Ionisation energy, minimum direct gap and electron affinity of sheets that contain selenium, calculated values

Calculated ionisation energy, minimum direct gap and electron affinity of 9 sheets that contain selenium are collected in the table. All values were obtained with PBE+D3 in GPAW. Structural relaxation had been carried out with PBE+D3(BJ) before the present calculations.

```
crystal            form  ionisation energy (eV)  minimum direct gap (eV)  electron affinity (eV)
SnSe2          5 layers                     5.8                     0.84                   5.301
ZnSe           4 layers                     5.7                     1.75                   3.931
InCuP2Se6      2 layers                     5.6                     0.81                   4.838
Bi2Se3         3 layers                     5.5                     0.38                   5.112
BiSbTeSe2  single layer                     5.4                     1.21                   4.443
Ga2SeS         2 layers                     5.4                     1.89                   3.500
InSe           4 layers                     5.2                     1.32                   4.005
GaSe           2 layers                     5.2                     1.56                   3.728
Sb2Se3         2 layers                     4.8                     0.91                   4.017
```

Crystals with a larger minimum direct gap tend to have a smaller electron affinity. SnSe2 departs from this trend. Its minimum direct gap is larger than that of InCuP2Se6 (0.84 eV against 0.81 eV), yet its electron affinity is larger (5.301 eV against 4.838 eV). SnSe2 has the largest electron affinity in the table, and Ga2SeS has the smallest electron affinity.